# Calculated density of states near the Fermi level and change in volume per atom of point defects in crystals that contain aluminium

For each of 11 point defects in crystals that contain aluminium, the table shows the density of states near the Fermi level and change in volume per atom. These figures were computed with PBEsol, using Quantum ESPRESSO.

| crystal | crystal structure | defect | DOS within 0.4 eV of the Fermi level (states/eV per atom) | change in volume (%) |
|---|---|---|---|---|
| AlGaSbP | R3m | Pb-doped, cell of 28 atoms | 0.16 | 1.99 |
| AlAg | P3m1 | 25% Zn | 0.32 | -1.48 |
| SrAlSi | P-6m2 | Cd-doped, cell of 24 atoms | 0.38 | 1.07 |
| AlNi | CsCl type | Cu-doped, cell of 32 atoms | 0.47 | -0.60 |
| V2AlO4 | Imma | Mn-doped, cell of 28 atoms | 0.49 | 0.37 |
| Al2NiRu | P4/mmm | 25% Fe | 0.51 | -0.43 |
| CaAl2 | cubic Laves | In-doped, cell of 24 atoms | 0.51 | 1.43 |
| MnAlGe | P4/nmm | 25% Si | 0.55 | -1.47 |
| Nb2AlCu | Pmmm | 25% Zn, +1% biaxial strain in the (001) plane | 0.61 | 0.96 |
| YAlPd | P-62m | Co-doped, cell of 27 atoms | 0.69 | -1.27 |
| Ti2AlCu | P4/mmm | 25% Pb | 1.00 | 3.37 |

Sorted by density of states near the Fermi level, the crystals show no orderly pattern in their changes in volume per atom. Ti2AlCu with 25% Pb has the highest density of states near the Fermi level in the table, 1.00 states/eV per atom. The lowest density of states near the Fermi level belongs to Pb-doped AlGaSbP, at 0.16 states/eV per atom.